The table holds calculated Debye temperature, Poisson's ratio and longitudinal speed of sound of 13 crystals that contain platinum. Method: SevenNet-l3i5. Program: SevenNet.

```
crystal          structure  elastic Debye temperature (K)  Poisson's ratio  longitudinal speed of sound (km/s)
MnAl5Co2NiPt            Pm                         388.87           0.3644                                 5.8
Al3NiPt               P3m1                         349.07           0.3552                                 5.4
PtRu5                  R32                         318.28           0.3848                                 5.3
FeNi2Pt               R-3m                         353.77           0.3238                                 4.8
Nb3AlPtW3               R3                         297.23           0.3502                                 4.7
Fe9CoPt2              C2/m                         270.99           0.4016                                 4.6
NiPt3As8               R-3                         280.53           0.3434                                 4.5
MnPd9Pt2             P-3m1                         291.28           0.3463                                 4.5
FeCoPt6               P4mm                         300.00           0.3393                                 4.4
Ni2PdPtGe4              Pm                         259.53           0.3835                                 4.4
PtSe             rock salt                         207.93           0.3895                                 3.9
MnPtSb        half-Heusler                         178.72           0.4078                                 3.7
PdPtTe2              P-3m1                         126.79           0.4450                                 3.3
```

Sorted by longitudinal speed of sound, the crystals show a mostly rising Debye temperature. A crystal with a higher longitudinal speed of sound usually has a higher Debye temperature. Fe9CoPt2 and FeCoPt6 break the trend. The longitudinal speed of sound is higher for Fe9CoPt2 (4.6 km/s) than for FeCoPt6 (4.4 km/s). The Debye temperature is lower for Fe9CoPt2 (270.99 K) than for FeCoPt6 (300.00 K).

Limitation: the calculations do not establish that each crystal can be made. Some are purely hypothetical.